### Summary of volume per atom and formation energy for crystals of space group P3m1

The following table summarises volume per atom and formation energy for 12 crystals of space group P3m1. The values were computed in GPAW 26.7.0 at the r2SCAN level. The mean atomic mass is not a result of the calculations but follows from the formula.

```
crystal	volume per atom (Å³)	mean atomic mass (u)	formation energy (eV/atom)
ZrHfN2	11.83	74.4	-1.926
Al3PN2	13.29	23.3	-0.984
LiInSe2	26.38	69.9	-0.966
Zn2TeS	23.73	72.6	-0.711
InCuSe2	24.65	84.1	-0.493
CoNi3SiGe	11.01	56.0	-0.269
AlGa3In2Sb6	30.81	99.7	-0.217
HfTiSi4C6	11.73	34.2	-0.193
Al3Sb2N	22.45	56.4	-0.078
SiGe5Sn2	25.31	78.6	0.074
Si3Sn2C	20.93	55.6	0.369
Ge3Sn2C3	16.87	61.4	0.676
```

The mean atomic mass and the volume per atom tend to rise together, with a higher mean atomic mass usually accompanied by a larger volume per atom. An exception is seen for ZrHfN2 and Al3Sb2N: ZrHfN2 has the higher mean atomic mass of the two (74.4 u against 56.4 u), yet its volume per atom is smaller (11.83 Å³ against 22.45 Å³). Values of the volume per atom range from 11.01 Å³ for CoNi3SiGe to 30.81 Å³ for AlGa3In2Sb6. These results do not show that every crystal listed can be made. Some of them exist only on paper.